**Density of states near the Fermi level and Fermi velocity, calculated for crystals that contain arsenic**

The table gives density of states near the Fermi level and Fermi velocity for 7 crystals that contain arsenic, calculated with WC in GPAW. Relaxation of the structures was done earlier, with r2SCAN. Mean atomic mass needs no calculation and is derived from the formula.

| crystal | structure | DOS within 0.2 eV of the Fermi level (states/eV per atom) | mean atomic mass (u) | mean Fermi velocity (×10⁵ m/s) |
|---|---|---|---|---|
| WAs | I4_1md | 0.647 | 129.4 | 4.0 |
| InAs | rock salt | 0.589 | 94.9 | 8.2 |
| Al2SbAs | P4/mmm | 0.520 | 62.7 | 6.4 |
| GaAs | NiAs type | 0.433 | 72.3 | 8.1 |
| BAs | rock salt | 0.385 | 42.9 | 12.5 |
| SnAs | rock salt | 0.328 | 96.8 | 14.6 |
| BAs | NiAs type | 0.317 | 42.9 | 11.4 |

The Fermi velocity is highest for SnAs and lowest for WAs. Crystals with a higher density of states near the Fermi level mostly have a lower Fermi velocity. The tendency fails for InAs and Al2SbAs: density of states near the Fermi level 0.589 states/eV per atom against 0.520 states/eV per atom, Fermi velocity 8.2 ×10⁵ m/s against 6.4 ×10⁵ m/s. The crystal with the higher density of states near the Fermi level, InAs, has the higher Fermi velocity.